For 8 crystals with the rock-salt structure that contain fluorine, the table shows density and lattice parameter a. These are results of PET-MAD-S 1.6 calculations run in UPET 0.3.1. Mean atomic mass is taken from the formula rather than calculated.

\begin{tabular}{lrrr}
\hline
crystal & density (g/cm³) & a (Å) & mean atomic mass (u) \\
\hline
NaF & 2.87 & 4.597 & 20.99 \\
AgF & 7.06 & 4.924 & 63.43 \\
TlF & 8.61 & 5.564 & 111.69 \\
LiF & 2.68 & 4.005 & 12.97 \\
KF & 2.56 & 5.321 & 29.05 \\
CsF & 4.63 & 6.018 & 75.95 \\
RbF & 3.90 & 5.623 & 52.23 \\
InF & 5.37 & 5.491 & 66.91 \\
\hline
\end{tabular}

Crystals with a higher mean atomic mass mostly have a larger lattice parameter a as well. InF and RbF are an exception. The mean atomic mass of InF, 66.91 u, exceeds that of RbF, 52.23 u, yet the lattice parameter a of InF is smaller: 5.491 Å against 5.623 Å. Along LiF 4.005 Å, NaF 4.597 Å, KF 5.321 Å, RbF 5.623 Å, CsF 6.018 Å only one element changes, moving down its group. Each step raises the lattice parameter a.